### Minimum optical phonon frequency, birefringence, density and effective electron mass of crystals of three elements

This entry recorded the minimum optical phonon frequency, birefringence, density and effective electron mass of 8 crystals of three elements. All values were calculated at the LDA level with VASP.

| crystal | structure | min. optical phonon at Γ (cm⁻¹) | birefringence, extraordinary less ordinary index | density (g/cm³) | electron mass (mₑ) |
|---|---|---|---|---|---|
| TiPtSn | half-Heusler | 188 | 0.000 | 10.480 | 0.545 |
| Th2TeN2 | I4/mmm | 72 | -0.307 | 9.816 | 0.467 |
| AgBiF4 | R-3m | 46 | 0.070 | 7.482 | 0.801 |
| ZrGeO4 | I-4m2 | 161 | 0.023 | 5.171 | 0.601 |
| YAlO3 | P3m1 | 147 | -0.079 | 4.773 | 0.390 |
| Si3SnC4 | P-43m | 221 | 0.000 | 4.570 | 0.584 |
| Ca2MgO3 | P-3m1 | 172 | -0.004 | 3.611 | 0.631 |
| CsCaH3 | cubic perovskite | 117 | 0.000 | 3.267 | 0.413 |

The highest minimum optical phonon frequency was calculated for Si3SnC4, at 221 cm⁻¹, and the lowest minimum optical phonon frequency for AgBiF4, at 46 cm⁻¹. Sorting the crystals by density left their values of minimum optical phonon frequency without any clear pattern.